Below are calculated densities of states near the Fermi level for 19 crystals of three elements. The calculations used PBE and ran in SIESTA. The atom positions and cell shapes come from an earlier relaxation with PBEsol. The mean atomic mass is bookkeeping. It follows from the formula of each crystal.

| crystal | DOS within 0.2 eV of the Fermi level (states/eV per atom) | mean atomic mass (u) |
|---|---|---|
| TiNiSi4 (P4/mmm) | 0.352 | 36.48 |
| VMnP2 (Pmn2_1) | 0.732 | 41.96 |
| TiNbSi4 (F222) | 0.254 | 42.19 |
| CaFe2P2 (I4/mmm) | 0.407 | 42.74 |
| ZrNbSi4 (F222) | 0.221 | 49.41 |
| Ti2Al5W (Pmm2) | 0.574 | 51.81 |
| FeMoSi2 (P2_1) | 0.755 | 51.99 |
| MnFe2Co (P3m1) | 1.310 | 56.39 |
| HfTiSi4 (Amm2) | 0.221 | 56.45 |
| ZnWO3 (R-3c) | 0.419 | 59.44 |
| ZrPdSi2 (Pmn2_1) | 0.272 | 63.45 |
| NbCo6Mo (P-6m2) | 0.967 | 67.81 |
| Li3Al2Bi2 (C2/m) | 0.221 | 70.39 |
| TiTaAl2 (Pmmm) | 0.621 | 70.70 |
| TaNF (Cmmm) | 0.413 | 71.32 |
| FeNi2Pt2 (Imm2) | 1.067 | 112.68 |
| InAuSe2 (R3m) | 0.198 | 117.43 |
| GaRu2Bi (P2_1) | 0.773 | 120.21 |
| Ta2NbRu3 (P4/mmm) | 0.744 | 126.34 |

Does the mean atomic mass follow the density of states near the Fermi level here? Not in any clear way. Split the table in two. The 4 crystals that contain iron average 0.885 states/eV per atom in density of states near the Fermi level, the rest 0.465 states/eV per atom.